**The Debye temperature, mean nearest-neighbour distance and elastic constant C33 of crystals that contain aluminium**

This table collects 12 crystals that contain aluminium together with their Debye temperature, mean nearest-neighbour distance and elastic constant C33. The values come from calculations with PET-OMat-S, run in UPET 0.3.1.

| crystal | structure | elastic Debye temperature (K) | mean nearest-neighbour distance (Å) | C33 (GPa) |
|---|---|---|---|---|
| SrAlGaSe4 | P4/nbm | 211 | 2.5498 | 80.3 |
| Al4In2BiAs4P | P3m1 | 270 | 2.5225 | 106.8 |
| La2Al3Fe | R-3m | 320 | 2.9609 | 120.8 |
| YAl2InN4 | P-42m | 489 | 2.0142 | 203.9 |
| NbAl5 | P6_322 | 583 | 2.8170 | 209.5 |
| Zr5Al2C3 | R-3m | 531 | 2.4431 | 249.3 |
| ZrTaAlC | P-3m1 | 453 | 2.3967 | 263.1 |
| LaAl2BiO6 | P4/mmm | 595 | 2.0539 | 315.5 |
| Al2Co5Pt | R-3m | 304 | 2.4326 | 346.5 |
| HfAlC2 | P4/mmm | 559 | 2.2144 | 350.7 |
| Al3GaB2N6 | P31m | 939 | 1.7148 | 498.8 |
| Al6InN7 | R-3m | 917 | 2.0662 | 546.7 |

- The largest mean nearest-neighbour distance belongs to La2Al3Fe (2.9609 Å), and the smallest to Al3GaB2N6 (1.7148 Å).
- As a general tendency, the elastic constant C33 is lower where the mean nearest-neighbour distance is larger.
- Here is one case that does not fit: the mean nearest-neighbour distance is 2.4326 Å for Al2Co5Pt and 2.0142 Å for YAl2InN4, while the elastic constant C33 is 346.5 GPa for Al2Co5Pt and 203.9 GPa for YAl2InN4, so Al2Co5Pt has the higher elastic constant C33 of the two.
- LaAl2BiO6 and Al6InN7 have nearly the same mean nearest-neighbour distance (2.0539 Å and 2.0662 Å), but clearly different values of the elastic constant C33: 315.5 GPa and 546.7 GPa.

A word of caution: whether all of these crystals can be made is not something these calculations can show. Some of them are only on paper.